This table holds calculated values, not measured ones: the gap between filled and empty levels, change in volume per atom and distance to the site's neighbours of 8 potassium-doped crystals that contain fluorine, obtained with r2SCAN in VASP 6.6.1.

```
crystal	crystal structure	defect	gap between filled and empty levels (eV)	change in volume (%)	mean distance to neighbours (Å)
AgAuF4	I4/mcm	K-doped, cell of 24 atoms	1.20	3.363	2.6360
Rb2SnF6	P-3m1	K-doped, cell of 27 atoms	6.39	-1.501	2.9899
CsF	rock salt	K-doped, cell of 32 atoms	6.10	-1.832	2.8123
Rb2NaFeF6	Fm-3m	K-doped, cell of 40 atoms	2.72	-0.694	2.9461
RbCaF3	cubic perovskite	K-doped, cell of 35 atoms	7.35	-0.322	3.1318
RbCdF3	cubic perovskite	K-doped, cell of 40 atoms	3.89	-0.255	3.1069
BaF2	fluorite	K-doped, cell of 24 atoms	0.00	0.033	2.7535
Sr3AlO4F	I4/mcm	K-doped, cell of 36 atoms	0.00	1.567	2.9595
```

- The change in volume per atom ranges from -1.832 % for K-doped CsF to 3.363 % for K-doped AgAuF4.
- On the whole, the change in volume per atom is smaller where the gap between filled and empty levels is larger, though not in every case.
- The tendency does not hold for K-doped RbCaF3 and K-doped CsF. The gap between filled and empty levels of K-doped RbCaF3 is 7.35 eV and that of K-doped CsF is 6.10 eV, but the change in volume per atom of K-doped RbCaF3, -0.322 %, is larger than the -1.832 % of K-doped CsF.
- The 4 crystals that contain rubidium have a mean change in volume per atom of -0.693 %, the others one of 0.783 %.